## Mean nearest-neighbour distance and maximum zone-centre phonon frequency without LO shift of crystals that contain silicon

The mean nearest-neighbour distance and maximum zone-centre phonon frequency without LO shift of 12 crystals that contain silicon are shown below. They were computed with GPAW at the PBEsol level.

| crystal | structure | mean nearest-neighbour distance (Å) | max. phonon at Γ, no LO shift (cm⁻¹) |
|---|---|---|---|
| Hf2SiGeO8 | I-4 | 1.797 | 849 |
| SiSnC2 | P-4m2 | 1.983 | 708 |
| Si7Ge | Cm | 2.358 | 501 |
| SiGe | Cm | 2.383 | 476 |
| SiGe | R3m | 2.388 | 462 |
| LuRu2Si2 | I4/mmm | 2.507 | 433 |
| Co4Si3Ge | R3 | 2.320 | 428 |
| TaWSi4 | Cmmm | 2.645 | 408 |
| SiGe5 | I-4m2 | 2.436 | 393 |
| SiGe2Sn | I-42d | 2.468 | 390 |
| TiSi3Ge4 | P-43m | 2.433 | 366 |
| HfSi | rock salt | 2.654 | 350 |

Crystals with a higher maximum zone-centre phonon frequency without LO shift mostly have a smaller mean nearest-neighbour distance. LuRu2Si2 and TiSi3Ge4 are an exception. LuRu2Si2 has the higher maximum zone-centre phonon frequency without LO shift (433 cm⁻¹ against 366 cm⁻¹). Yet its mean nearest-neighbour distance is larger, at 2.507 Å against 2.433 Å. The comparison of SiGe (Cm) with Co4Si3Ge also runs against the tendency. The maximum zone-centre phonon frequency without LO shift of SiGe (Cm) is 476 cm⁻¹, and that of Co4Si3Ge is 428 cm⁻¹. The mean nearest-neighbour distance of SiGe (Cm), however, is larger, at 2.383 Å compared with 2.320 Å. Of the crystals in the table, HfSi has the largest mean nearest-neighbour distance, at 2.654 Å. Hf2SiGeO8 has the smallest, at 1.797 Å.